### A look at the Poisson's ratio, Young's modulus, volume per atom and density of crystals that contain manganese

What follows is a table of Poisson's ratio, Young's modulus, volume per atom and density for 8 crystals that contain manganese, all of it calculated with MACE-MPA-0 in MACE.

```
crystal,structure,Poisson's ratio,Young's modulus (GPa),volume per atom (Å³),density (g/cm³)
Cs4MnCoS4,I222,0.3250,18.87,33.182,3.87
CaMn4ZnSe8,F-43m,0.4167,28.00,23.699,4.79
Zr4MnAl7,Amm2,0.2475,175.95,17.434,4.83
VMnBe,Ama2,0.3193,199.55,10.744,5.92
MnCdSn2O6,R3,0.3468,127.96,12.992,6.40
Mn2ZnNi4Ge,C2/m,0.3428,153.13,12.135,8.26
Mn2GaPt,Pmmm,0.2895,163.49,14.307,10.87
MnCoNiPt,Pmmm,0.2738,268.63,12.857,11.87
```

The Young's modulus and the Poisson's ratio largely move against each other: the higher the one, the lower the other, as a rule. The rule does not hold for MnCdSn2O6 compared with Cs4MnCoS4. Its Young's modulus is higher (127.96 GPa versus 18.87 GPa), but its Poisson's ratio is higher (0.3468 versus 0.3250).